## Densities of states near the Fermi level of crystals of space group R3m

Calculations with r2SCAN in VASP give the densities of states near the Fermi level shown here. The set holds 12 crystals of space group R3m. All structures come from an earlier relaxation with PBE. The calculations do not give the mean atomic mass. It follows directly from the formula.

<table>
<tr><th>crystal</th><th>DOS within 0.2 eV of the Fermi level (states/eV per atom)</th><th>mean atomic mass (u)</th></tr>
<tr><td>Ga5AsP2N2</td><td>0.062</td><td>51</td></tr>
<tr><td>AlInSbAs</td><td>0.019</td><td>85</td></tr>
<tr><td>VBC2</td><td>0.079</td><td>21</td></tr>
<tr><td>ScTiCN</td><td>0.090</td><td>30</td></tr>
<tr><td>Ga2SbAs</td><td>0.016</td><td>84</td></tr>
<tr><td>Ga2In2As3N</td><td>0.068</td><td>76</td></tr>
<tr><td>MgPtAs2</td><td>0.537</td><td>92</td></tr>
<tr><td>ZrWMoC2</td><td>0.632</td><td>79</td></tr>
<tr><td>Ti4VCN4</td><td>0.455</td><td>31</td></tr>
<tr><td>CrWMoC2</td><td>0.591</td><td>71</td></tr>
<tr><td>Hf4N3</td><td>0.584</td><td>108</td></tr>
<tr><td>InBSbN</td><td>0.120</td><td>65</td></tr>
</table>

The highest density of states near the Fermi level belongs to ZrWMoC2 (0.632 states/eV per atom). The lowest density of states near the Fermi level belongs to Ga2SbAs (0.016 states/eV per atom). Compare density of states near the Fermi level with mean atomic mass. No clear pattern emerges in this table.